Computed Fermi velocity, density, lattice parameter a and density of states near the Fermi level across crystals with the hcp structure

Below are the Fermi velocity, density, lattice parameter a and density of states near the Fermi level of 6 crystals with the hcp structure. All values come from BLYP calculations run in SIESTA.

```
crystal  mean Fermi velocity (×10⁵ m/s)  density (g/cm³)  a (Å)  DOS within 0.2 eV of the Fermi level (states/eV per atom)
La                                3.168              5.7   3.86                                                        2.1
Rh                                3.566             11.4   2.78                                                        1.9
Ru                                6.339             11.6   2.77                                                        0.9
Li                                7.609              0.6   3.00                                                        0.5
Cu                               10.100              8.5   2.60                                                        0.3
Zn                               14.285              7.2   2.65                                                        0.2
```

Among these crystals, La has the largest lattice parameter a (3.86 Å) and Cu the smallest (2.60 Å). With some exceptions, the crystals whose Fermi velocity is higher show a smaller lattice parameter a. Against this trend, Li has a higher Fermi velocity than Rh (7.609 ×10⁵ m/s and 3.566 ×10⁵ m/s), but its lattice parameter a of 3.00 Å is larger than the 2.78 Å of Rh. Densities from BLYP are usually slightly too low, since the volumes it gives are slightly larger than measured.